Computed values of elastic constant C12, Debye temperature, elastic constant C33 and elastic constant C11 across crystals of space group P-3m1

For 11 crystals of space group P-3m1, the elastic constant C12, Debye temperature, elastic constant C33 and elastic constant C11 were calculated with MACE-MPA-0 using MACE. The results are collected in the following table.

| crystal | C12 (GPa) | elastic Debye temperature (K) | C33 (GPa) | C11 (GPa) |
|---|---|---|---|---|
| NiRh2 | 170.0 | 464 | 434.5 | 434.47 |
| AlIn2N3 | 150.0 | 553 | 393.0 | 332.60 |
| FeNi4Pd | 141.7 | 427 | 358.8 | 316.73 |
| GaCu2BiO4 | 81.9 | 247 | 271.9 | 111.92 |
| TiAl3Ir2 | 97.9 | 340 | 265.8 | 247.77 |
| LaLuAl2O6 | 113.5 | 449 | 257.2 | 182.20 |
| Ba2SrNb3O9 | 106.3 | 471 | 234.7 | 252.00 |
| NiCu2Ag | 108.6 | 297 | 195.2 | 184.16 |
| Mg2PbS3 | 42.8 | 335 | 117.4 | 106.87 |
| Sn3Se2S | 31.8 | 208 | 65.5 | 74.67 |
| SnPb2Se3 | 26.4 | 183 | 60.1 | 71.82 |

Of the crystals in the table, AlIn2N3 has the highest Debye temperature at 553 K, and SnPb2Se3 the lowest at 183 K. Crystals with a higher Debye temperature tend to have a higher elastic constant C11 as well, although the relation is not strict. One departure from the trend concerns LaLuAl2O6 and TiAl3Ir2. With a Debye temperature of 449 K, LaLuAl2O6 lies above TiAl3Ir2 at 340 K, but its elastic constant C11, 182.20 GPa, is lower than that of TiAl3Ir2, 247.77 GPa.